The band gap and mean nearest-neighbour distance of 7 films that contain oxygen were calculated with rev-vdW-DF2 in CP2K 2026.2 and are tabulated below.

```
crystal,crystal structure,film,band gap (eV),mean nearest-neighbour distance (Å)
HfO2(100),–,"7 Å, O at the surface",3.814,2.002
Ge3Pb3S2O10(010),–,"10 Å, S at the surface",0.000,2.031
ZrHfO4(100),Cmmm,3.5 Å,0.000,2.048
MgO(110),rock salt,4.5 Å,1.064,2.092
HfSeO(100),–,"7 Å, Se at the surface",0.000,2.171
LaYO3(11-20),P3m1,3.8 Å,2.623,2.181
Sr2PdO3(001),Immm,12.7 Å,0.277,2.194
```

Of the crystals listed, Sr2PdO3(001) has the largest mean nearest-neighbour distance (2.194 Å) and HfO2(100) the smallest mean nearest-neighbour distance (2.002 Å). Here band gap gives no clear indication of mean nearest-neighbour distance.